For 11 crystals that contain oxygen, the table gives the net spin moments per atom as calculated with vdW-DF-cx. The calculations were run in SIESTA. Before these calculations, the structures had been relaxed with a different method, PBEsol. The mean atomic mass follows from the formula of each crystal, so it is known before any calculation is run.

```
crystal           net moment per atom (μB)  mean atomic mass (u)
Li2Mn3CoO8 (R3m)                     0.414                    26
MoPO5 (P4/n)                         0.143                    30
VO2 (P4_2/mnm)                       0.332                    28
VO2 (C2/m)                           0.333                    28
CrFeBi2O6 (R3)                       0.746                    62
NbVO4 (I4_1md)                       0.329                    35
BeCuO2 (I-42d)                       0.249                    26
HfTiNb2O8 (C222)                     0.081                    45
CaLa2MnO6 (R-3)                      0.300                    47
TiVO4 (P-42_1m)                      0.167                    27
BaNi2P2O8 (R-3)                      0.000                    34
```

In this table, the mean atomic mass and the net spin moment per atom show no clear relation to each other. Of the crystals in the table, CrFeBi2O6 has the largest net spin moment per atom, at 0.746 μB, and BaNi2P2O8 has the smallest, at 0.000 μB.